### Calculated formation energy, volume per atom and density of states near the Fermi level for crystals that contain platinum

For 6 crystals that contain platinum, we compute the formation energy, volume per atom and density of states near the Fermi level with AM05, using Quantum ESPRESSO, and collect the results in the table below.

| crystal | structure | formation energy (eV/atom) | volume per atom (Å³) | DOS within 0.2 eV of the Fermi level (states/eV per atom) |
|---|---|---|---|---|
| CoPt | CsCl type | 0.13 | 12.992 | 1.678 |
| FeNi2Pt | P-3m1 | 0.00 | 12.011 | 1.111 |
| ZnPt3 | Cu3Au type | -0.32 | 14.447 | 0.840 |
| Pt3N | P6_322 | 0.69 | 13.339 | 0.414 |
| Al2CuPt | P-3m1 | -0.41 | 15.794 | 0.396 |
| KPtF3 | cubic perovskite | -1.46 | 16.166 | 0.257 |

At 16.166 Å³, the volume per atom of KPtF3 is the largest volume per atom in the table. The smallest volume per atom belongs to FeNi2Pt, with 12.011 Å³. As a rule, the table shows a lower density of states near the Fermi level for crystals whose volume per atom is larger. Compared with FeNi2Pt, CoPt goes against the trend. It has a larger volume per atom, 12.992 Å³ instead of 12.011 Å³, and still its density of states near the Fermi level of 1.678 states/eV per atom is higher than the 1.111 states/eV per atom of FeNi2Pt.